**Overview of mean nearest-neighbour distance and density for crystals of space group Imm2**

Below are 17 crystals of space group Imm2 with their mean nearest-neighbour distance and density, as calculated in UPET with PET-OMAD-S. Keep in mind that the mean atomic mass is worked out from the formula alone.

| crystal | mean nearest-neighbour distance (Å) | mean atomic mass (u) | density (g/cm³) |
|---|---|---|---|
| NaNO2 | 1.5632 | 17.2 | 2.1 |
| AlGa2P3 | 2.3572 | 43.2 | 3.5 |
| Zn3SO2 | 2.0296 | 43.4 | 5.2 |
| KYPdO3 | 2.1069 | 47.1 | 5.7 |
| HfTiNbN3 | 2.1546 | 60.2 | 9.6 |
| Sc2GeSe3S | 2.6157 | 61.6 | 4.6 |
| In2B3As5 | 2.2055 | 63.7 | 5.7 |
| AlGaTlP3 | 2.4075 | 65.7 | 4.9 |
| Si3Ge5Sn2 | 2.4388 | 68.5 | 4.8 |
| Zn7Se6S | 2.4054 | 68.8 | 5.2 |
| Si2Ge4Sn3C | 2.2864 | 71.5 | 5.3 |
| ZnCd4Se2S3 | 2.4694 | 76.9 | 5.2 |
| Si2GeSn3 | 2.5616 | 80.8 | 4.9 |
| TaNbP2 | 2.5148 | 84.0 | 9.0 |
| ScTaNb2Mn2 | 2.5657 | 86.9 | 9.1 |
| Cd3Se2S | 2.5610 | 87.9 | 5.4 |
| Ge2Sn3Pb | 2.6972 | 118.1 | 6.2 |

On the whole, the mean atomic mass and the mean nearest-neighbour distance go up together: a higher mean atomic mass tends to come with a larger mean nearest-neighbour distance. Si2Ge4Sn3C and Sc2GeSe3S go the other way. Although the mean atomic mass of Si2Ge4Sn3C (71.5 u) is higher than that of Sc2GeSe3S (61.6 u), the mean nearest-neighbour distance of Si2Ge4Sn3C (2.2864 Å) is smaller than that of Sc2GeSe3S (2.6157 Å). Of all crystals in the table, Ge2Sn3Pb has the largest mean nearest-neighbour distance (2.6972 Å) and NaNO2 the smallest mean nearest-neighbour distance (1.5632 Å).